Outward shift of the neighbours, defect formation energy and maximum shift of a host atom of point defects in crystals that contain magnesium

The table lists the outward shift of the neighbours, defect formation energy and maximum shift of a host atom of 9 point defects in crystals that contain magnesium, calculated with SevenNet-l3i5 in SevenNet 0.13.0.

<table>
<tr><th>crystal</th><th>crystal structure</th><th>defect</th><th>mean outward shift of neighbours (Å)</th><th>defect formation energy (eV)</th><th>max. shift of a host atom (Å)</th></tr>
<tr><td>MgZn4Cd3O8</td><td>P3m1</td><td>Mg-on-Zn antisite (site 2 of 2), cell of 32 atoms</td><td>-0.01</td><td>-2.369</td><td>0.0</td></tr>
<tr><td>Mg3TeC</td><td>Pm-3m</td><td>Te vacancy, cell of 39 atoms</td><td>0.03</td><td>2.588</td><td>0.0</td></tr>
<tr><td>Mg7Zn</td><td>P-6m2</td><td>Zn vacancy, cell of 71 atoms</td><td>0.03</td><td>0.712</td><td>0.0</td></tr>
<tr><td>RbMgF3</td><td>cubic perovskite</td><td>Rb vacancy, cell of 34 atoms</td><td>0.04</td><td>5.197</td><td>0.1</td></tr>
<tr><td>Mg2ZnO3</td><td>Immm</td><td>Zn vacancy, cell of 29 atoms</td><td>0.11</td><td>4.270</td><td>0.1</td></tr>
<tr><td>MgZnCdO3</td><td>P-3m1</td><td>O vacancy (next to 6 Mg), cell of 47 atoms</td><td>0.14</td><td>5.508</td><td>0.1</td></tr>
<tr><td>MgCdSn2O6</td><td>R3</td><td>Cd vacancy, cell of 39 atoms</td><td>0.06</td><td>4.283</td><td>0.2</td></tr>
<tr><td>MgGa4CdO8</td><td>F-43m</td><td>O vacancy (next to 1 Cd and 3 Ga), cell of 27 atoms</td><td>-0.15</td><td>4.077</td><td>0.7</td></tr>
<tr><td>MgZnCd2S4</td><td>Pm</td><td>S vacancy (next to 3 Cd and 1 Mg), cell of 31 atoms</td><td>-0.16</td><td>2.350</td><td>1.2</td></tr>
</table>

Of the crystals in the table, the O vacancy in MgZnCdO3 has the highest defect formation energy at 5.508 eV, and the Mg-on-Zn antisite in MgZn4Cd3O8 has the lowest, at -2.369 eV. On the whole, the outward shift of the neighbours and the defect formation energy rise together: where the outward shift of the neighbours is larger, the defect formation energy is mostly higher too. The Zn vacancy in Mg7Zn and the O vacancy in MgGa4CdO8 go against this tendency. The outward shift of the neighbours of the Zn vacancy in Mg7Zn is larger (0.03 Å against -0.15 Å), while its defect formation energy is lower: 0.712 eV against 4.077 eV.

The defects are neutral, and their energies are for atoms exchanged with the pure elements.